### Computed densities of states near the Fermi level of selected crystals of space group Cmmm

Listed here are 8 crystals of space group Cmmm together with their densities of states near the Fermi level. The values come from revTPSS calculations run in VASP. Structural relaxation was done beforehand, with PBEsol. The column for mean atomic mass needs no calculation, since the formula determines it.

\begin{tabular}{lrr}
\hline
crystal & DOS within 0.2 eV of the Fermi level (states/eV per atom) & mean atomic mass (u) \\
\hline
LuMg2B6 & 0.18 & 32 \\
YMg2B6 & 0.19 & 22 \\
Hf2TiNbN4 & 0.40 & 69 \\
ZrTi3N4 & 0.40 & 36 \\
ZrHfCo4Si4 & 0.47 & 62 \\
MgCuF4 & 0.50 & 27 \\
InCo2Ni & 1.31 & 73 \\
Ni3Pt & 1.35 & 93 \\
\hline
\end{tabular}

- The density of states near the Fermi level ranges from 0.18 states/eV per atom for LuMg2B6 to 1.35 states/eV per atom for Ni3Pt.
- In most cases, a crystal whose density of states near the Fermi level is higher also has a higher mean atomic mass.
- One exception is MgCuF4. Its density of states near the Fermi level of 0.50 states/eV per atom is higher than the 0.40 states/eV per atom of Hf2TiNbN4, but its mean atomic mass, 27 u, is lower than that of Hf2TiNbN4, 69 u.